# Computed mean nearest-neighbour distance, formation energy and density for a set of crystals of space group P-1

The following data cover 8 crystals of space group P-1. For each crystal they give the mean nearest-neighbour distance, formation energy and density, calculated with SevenNet-l3i5 in SevenNet 0.13.0.

<table>
<tr><th>crystal</th><th>mean nearest-neighbour distance (Å)</th><th>formation energy (eV/atom)</th><th>density (g/cm³)</th></tr>
<tr><td>HfTiTa4Nb2C8</td><td>2.22</td><td>-0.723</td><td>11.3</td></tr>
<tr><td>Gd4Lu3ScO12</td><td>2.19</td><td>-3.529</td><td>8.5</td></tr>
<tr><td>TaV3B4</td><td>2.03</td><td>-0.800</td><td>8.0</td></tr>
<tr><td>Zr7N4O8</td><td>2.12</td><td>-2.667</td><td>5.6</td></tr>
<tr><td>Al2SnO5</td><td>1.90</td><td>-2.395</td><td>4.8</td></tr>
<tr><td>AgSnF6</td><td>2.02</td><td>-1.996</td><td>4.3</td></tr>
<tr><td>NaSb3H2O9</td><td>1.67</td><td>-1.239</td><td>4.3</td></tr>
<tr><td>NaLiCu2O4</td><td>1.95</td><td>-1.028</td><td>4.2</td></tr>
</table>

- In most cases, a larger mean nearest-neighbour distance goes with a higher density.
- AgSnF6 runs against this tendency when compared with Al2SnO5. Its mean nearest-neighbour distance is larger, with 2.02 Å as opposed to 1.90 Å. Its density, however, is lower, with 4.3 g/cm³ as opposed to 4.8 g/cm³.
- A similar mean nearest-neighbour distance does not imply a similar density. TaV3B4 and AgSnF6 have mean nearest-neighbour distances of 2.03 Å and 2.02 Å but densities of 8.0 g/cm³ and 4.3 g/cm³.